For 10 crystals of space group I-42m we tabulate the band gaps. These are computed results, obtained with PBEsol using Quantum ESPRESSO. We include the mean atomic mass for comparison, but it is derived from the formula rather than from the calculations.

| crystal | mean atomic mass (u) | band gap (eV) |
|---|---|---|
| Ga3AlN4 | 37 | 2.28 |
| Ba6SiSnO10 | 63 | 1.86 |
| NaHf2SbO6 | 60 | 1.84 |
| ZnGa2Se4 | 74 | 1.01 |
| Ga2CdSe4 | 81 | 0.87 |
| Na4ZnCdFe2As4 | 57 | 0.00 |
| CdCu2PbTe4 | 120 | 0.00 |
| VAu4O4 | 100 | 0.00 |
| HfCoCu2Se4 | 85 | 0.00 |
| CdCu2GeSe4 | 79 | 0.00 |

The band gap and the mean atomic mass tend to move in opposite directions: a larger band gap mostly goes with a lower mean atomic mass. One case running against this is ZnGa2Se4, whose band gap (1.01 eV) exceeds that of Na4ZnCdFe2As4 (0.00 eV) while its mean atomic mass (74 u) is higher than that of Na4ZnCdFe2As4 (57 u). If we separate out the 3 crystals that contain copper, their mean band gap comes to 0.00 eV, compared with 1.12 eV for the rest.